# Crystals of four elements: calculated effective hole mass, formation energy and volume per atom

For 10 crystals of four elements, we calculated the effective hole mass, formation energy and volume per atom with r2SCAN+D3(BJ), using VASP 6.6.1, and the results are collected in the table below.

| crystal | structure | hole mass (mₑ) | formation energy (eV/atom) | volume per atom (Å³) |
|---|---|---|---|---|
| Mg2Sc2Te2S3 | P-3m1 | 3.477 | -1.44 | 25.75 |
| WMoSeS3 | P3m1 | 0.734 | -0.92 | 18.52 |
| Hg4TeSO8 | P2 | 0.599 | -0.88 | 17.84 |
| Bi4Se3SCl4 | Pm | 1.472 | -0.80 | 27.62 |
| GaIn3Se2S2 | P3m1 | 0.324 | -0.70 | 26.75 |
| W2Mo2TeSe7 | Pm | 0.945 | -0.61 | 21.15 |
| In4TeSe2S | Cm | 0.274 | -0.61 | 30.46 |
| SiSnSe3S | P3m1 | 0.524 | -0.41 | 23.04 |
| Al8Sb4AsP3 | I-4m2 | 0.254 | -0.39 | 24.67 |
| Bi3SbTe5S | Cm | 0.140 | -0.25 | 33.09 |

The effective hole mass and the formation energy largely run against each other, so a larger effective hole mass mostly comes with a lower formation energy. Compare Bi4Se3SCl4 with WMoSeS3. The effective hole mass is larger for Bi4Se3SCl4 (1.472 mₑ against 0.734 mₑ), but the formation energy of Bi4Se3SCl4 is higher (-0.80 eV/atom against -0.92 eV/atom). Among these crystals, Mg2Sc2Te2S3 has the largest effective hole mass at 3.477 mₑ, while Bi3SbTe5S has the smallest at 0.140 mₑ.